Sheets that contain tellurium: computed minimum direct gap and mean nearest-neighbour distance

This memo covers 9 sheets that contain tellurium. For each one the table gives minimum direct gap and mean nearest-neighbour distance, as calculated with LDA in CP2K.

| crystal | form | minimum direct gap (eV) | mean nearest-neighbour distance (Å) |
|---|---|---|---|
| Mo4Te2SeS5 | single layer | 1.5 | 2.443 |
| ZnPbTe2 | single layer | 1.5 | 2.703 |
| ScTeCl | single layer | 1.4 | 2.680 |
| BiAs3Te4Se2 | single layer | 1.0 | 2.796 |
| Bi2As2Te5Se | single layer | 0.9 | 2.797 |
| BiSbTeSe2 | turned 180°, Se over Se | 0.8 | 2.880 |
| ScSbTeSe2 | single layer | 0.7 | 2.773 |
| GeBi2Te2Se2 | single layer | 0.5 | 2.877 |
| BiSbTe2Se | 3 layers | 0.2 | 2.968 |

Averaged over the 5 crystals that contain bismuth, the minimum direct gap is 0.7 eV. The others average 1.3 eV. In most cases a larger minimum direct gap goes along with a smaller mean nearest-neighbour distance. The trend breaks for Bi2As2Te5Se and ScSbTeSe2. With 0.9 eV against 0.7 eV, the minimum direct gap of Bi2As2Te5Se is larger, while its mean nearest-neighbour distance of 2.797 Å is larger than the 2.773 Å of ScSbTeSe2.